The table below lists the Debye temperature, density and bulk modulus of 10 crystals of three elements, all calculated with Stillinger-Weber in LAMMPS.

```
crystal   structure  elastic Debye temperature (K)  density (g/cm³)  bulk modulus (GPa)
Cd5HgTe6       P31m                          179.3             6.23                42.6
ZnHg2Te3         Cc                          155.6             7.39                45.6
Cd4Te3S        Pmm2                          210.6             5.70                46.1
Hg4Se3S       P-43m                          173.9             8.13                55.3
ZnHgSe2        P3m1                          204.4             6.96                59.1
Hg3SeS2          Cm                          188.9             7.91                62.4
Hg5SeS4       I-4m2                          194.0             7.82                64.6
Zn7SeS6        Imm2                          302.8             4.26                80.0
Zn5Cd3S8         Pm                          340.3             4.42                80.7
Zn3TeS2      Cmc2_1                          320.4             4.72                86.0
```

Crystals with a higher Debye temperature mostly have a higher bulk modulus as well. Compare Cd4Te3S with Hg3SeS2. The Debye temperature is higher for Cd4Te3S, 210.6 K against 188.9 K, and still the bulk modulus of Cd4Te3S is lower: 46.1 GPa against 62.4 GPa. The 7 crystals that contain sulfur have a mean bulk modulus of 67.9 GPa, while the others average 49.1 GPa.